## Computed band gap and lattice parameter a in crystals of space group P-6m2 that contain phosphorus

We calculated the band gap and lattice parameter a of 6 crystals of space group P-6m2 that contain phosphorus with LDA in Quantum ESPRESSO 7.5 and give the results in the table. The mean atomic mass needs no calculation of the crystal. It is fixed by the chemical formula.

```
crystal	band gap (eV)	mean atomic mass (u)	a (Å)
Al2PN	0.000	25	3.629
AlBP2	0.000	25	3.606
GaBPN	0.739	31	3.172
Mg2Cu2AsP	0.000	47	3.932
CsBa2PBr2	1.005	100	4.494
CsBa2PI2	0.989	115	4.570
```

Sorting by mean atomic mass roughly sorts by lattice parameter a as well, in the same direction. This does not hold for GaBPN against Al2PN. With 31 u its mean atomic mass is higher than the 25 u of Al2PN, but its lattice parameter a is smaller: 3.172 Å compared with 3.629 Å. No crystal here has a lattice parameter a above that of CsBa2PI2, which is 4.570 Å, and none has one below that of GaBPN, which is 3.172 Å.